Here we turn to 10 crystals of space group R3m, whose transverse speed of sound, shear modulus, Poisson's ratio and longitudinal speed of sound were calculated with PET-OMat-S+D3(BJ). All calculations were made in UPET, and the table below sets out the results.

```
crystal    transverse speed of sound (km/s)  shear modulus (GPa)  Poisson's ratio  longitudinal speed of sound (km/s)
GaAlSb2                                2.45                   29            0.257                               4.282
GaAlP2                                 3.88                   49            0.257                               6.794
InBAsP                                 2.96                   44            0.262                               5.202
BiSb7Te12                              1.52                   16            0.265                               2.694
Al5BiSb4                               2.42                   27            0.276                               4.352
In4As3P                                2.23                   27            0.293                               4.129
Zn2TeSe                                2.03                   23            0.315                               3.895
MgCdSe2                                1.81                   15            0.366                               3.926
YScN2                                  2.96                   37            0.369                               6.496
Cd3HgSe3S                              1.52                   14            0.377                               3.412
```

The transverse speed of sound tends to follow the shear modulus. Crystals whose shear modulus is higher mostly show a higher transverse speed of sound, though not in every case. Exceptions exist, and BiSb7Te12 and MgCdSe2 provide one. Although BiSb7Te12 has the higher shear modulus of the two, 16 GPa against 15 GPa, its transverse speed of sound of 1.52 km/s is lower than that of MgCdSe2, 1.81 km/s. The shear modulus spans a range from 14 GPa for Cd3HgSe3S up to 49 GPa for GaAlP2.